Below you'll find 14 crystals that contain cadmium with their band gaps. These are calculated values. The method was HSE03, run in the unnamed plane-wave code. I took structures that had already been relaxed with PBE. Mean atomic mass needs no calculation here. The formula alone gives it.

| crystal | mean atomic mass (u) | band gap (eV) |
|---|---|---|
| CdHg5S6 (Pm) | 108.98 | 0.402 |
| CdCu2GeSe4 (I-42m) | 78.50 | 0.527 |
| CdS (wurtzite) | 72.23 | 1.950 |
| CdAu2GeSe4 (I-42m) | 111.86 | 0.000 |
| CdTe (wurtzite) | 120.00 | 1.337 |
| ZnCdSiS4 (Imma) | 47.73 | 1.337 |
| Li2CdGeSe4 (I-42m) | 64.35 | 2.064 |
| CdSe (wurtzite) | 95.69 | 1.316 |
| MgCd2SnO4 (P4mm) | 53.98 | 0.851 |
| CdCu3O4 (P3m1) | 45.88 | 0.000 |
| Cd6TeSe4S (P3m1) | 95.83 | 0.598 |
| Ba4ZnCd3Se4O4 (Pm) | 83.24 | 1.285 |
| Zn3CdO4 (P3m1) | 46.57 | 1.454 |
| ZnCdO2 (R3m) | 52.45 | 1.173 |

There is no clear link between band gap and mean atomic mass among these crystals. The band gap hardly differs between ZnCdSiS4 and CdSe (1.337 eV and 1.316 eV). The mean atomic mass does: 47.73 u for ZnCdSiS4, 95.69 u for CdSe. In the series CdS 1.950 eV, CdSe 1.316 eV, CdTe 1.337 eV, one element moves down its group. The band gap goes up at some steps and down at others.

Not all of these crystals are known to be makeable. Calculations of this kind cannot settle that. Some exist only on paper.